The table below lists the mean nearest-neighbour distance and lattice parameter c of 12 crystals of space group C222 that contain oxygen, all calculated with r2SCAN in VASP.

```
crystal    mean nearest-neighbour distance (Å)  c (Å)
GeC2O6                                    1.42   5.15
ZrHf2SiO8                                 1.91   5.49
HfVIr2O8                                  1.95   5.52
HfTi2VO8                                  1.95   5.43
Ti2NbWO8                                  1.97   5.57
ZrHf2GeO8                                 1.97   5.54
ZrHfTi2O8                                 1.98   5.51
ScNb2VO8                                  1.99   5.54
Ti2TaNbO8                                 1.99   5.53
ZrHf2NbO8                                 2.04   5.64
ZrHfNb2O8                                 2.04   5.64
Zr3HfO8                                   2.06   5.67
```

Next, compare mean nearest-neighbour distance and lattice parameter c. In this table, a larger mean nearest-neighbour distance usually goes along with a larger lattice parameter c. Not every pair follows it. Compare Ti2TaNbO8 and Ti2NbWO8: the mean nearest-neighbour distance of Ti2TaNbO8 is 1.99 Å, that of Ti2NbWO8 is 1.97 Å, but for the lattice parameter c we find 5.53 Å for Ti2TaNbO8 and 5.57 Å for Ti2NbWO8, so the lattice parameter c of Ti2TaNbO8 is smaller.